These are calculated values, not measured ones: mean nearest-neighbour distance, elastic constant C11 and density for 12 crystals of space group I-42m, computed with PBEsol using VASP 6.6.1.

```
crystal     mean nearest-neighbour distance (Å)  C11 (GPa)  density (g/cm³)
GaAl3N4                                  1.8999        284             4.01
Ga4AsP3                                  2.3648        128             4.48
AlIn3P4                                  2.4405        102             4.28
Li3VO4                                   1.8106        102             2.68
NbCu3Se4                                 2.3899         88             5.86
Li3NbO4                                  1.8990         87             3.26
Rb3NbO8                                  1.8599         75             4.00
InCd2CuSe4                               2.4889         70             5.71
Ag2HgSnSe4                               2.5954         63             6.45
AlAgHg2Te4                               2.6986         59             6.75
Rb2ScInSe4                               2.8000         41             4.57
Na2CdSnTe4                               2.9582         28             5.47
```

Of all entries, GaAl3N4 has the highest elastic constant C11 (284 GPa), while the elastic constant C11 of Na2CdSnTe4 is lowest (28 GPa). There is a tendency for the elastic constant C11 to be lower where the mean nearest-neighbour distance is larger. Compare AlIn3P4 with Rb3NbO8: at 2.4405 Å against 1.8599 Å, the mean nearest-neighbour distance of AlIn3P4 is larger, while its elastic constant C11 of 102 GPa is higher than the 75 GPa of Rb3NbO8. The same happens with GaAl3N4 and Li3VO4. Although GaAl3N4 has the larger mean nearest-neighbour distance, 1.8999 Å against 1.8106 Å, its elastic constant C11 of 284 GPa is higher than that of Li3VO4, which is 102 GPa.